Using PBEsol as implemented in Quantum ESPRESSO, we computed the lattice parameter a and lattice parameter b of 6 crystals of space group P2_1/m that contain nickel. The table below summarizes these values.

```
crystal     a (Å)  b (Å)
Al2Ni       4.433  2.772
NiRuGe2     5.660  3.103
Ni2SiGe     5.225  3.368
NiPdGe2     5.521  3.506
VCo2NiSi2   5.530  3.540
Ti2NiPtSi2  6.205  3.704
```

The largest lattice parameter b in the table belongs to Ti2NiPtSi2 (3.704 Å), and the smallest belongs to Al2Ni (2.772 Å). As a rule, though not without exceptions, a larger lattice parameter b goes along with a larger lattice parameter a in this set.

An exception is NiPdGe2: its lattice parameter b is larger than that of NiRuGe2 (3.506 Å against 3.103 Å), yet its lattice parameter a is smaller (5.521 Å against 5.660 Å). Averaged over the 3 crystals that contain silicon, the lattice parameter b is 3.537 Å, compared with 3.127 Å for the remaining ones.